**Computed lattice parameter a and density of crystals of space group P4/nmm that contain antimony**

For 6 crystals of space group P4/nmm that contain antimony, we calculated the lattice parameter a and density with PET-OMat-S+D3(BJ), using UPET 0.3.1. The results are collected in the table. The column with the mean atomic mass was not calculated in the simulations but taken from the formula of each crystal.

| crystal | mean atomic mass (u) | a (Å) | density (g/cm³) |
|---|---|---|---|
| CaLiSb | 56.3 | 4.46 | 3.941 |
| NaMgSb | 56.4 | 4.57 | 3.571 |
| BaCdSbF | 97.6 | 4.61 | 6.352 |
| KMgSb | 61.7 | 4.76 | 3.339 |
| RbMgSb | 77.2 | 4.84 | 3.900 |
| CsMgSb | 93.0 | 4.90 | 4.383 |

Of all crystals in the table, CsMgSb has the largest lattice parameter a (4.90 Å), and CaLiSb has the smallest lattice parameter a (4.46 Å). On the whole, the lattice parameter a rises with the mean atomic mass: where the mean atomic mass is higher, the lattice parameter a is mostly larger too. One exception is BaCdSbF, whose mean atomic mass of 97.6 u is higher than the 77.2 u of RbMgSb, whilst its lattice parameter a, 4.61 Å, is smaller than 4.84 Å.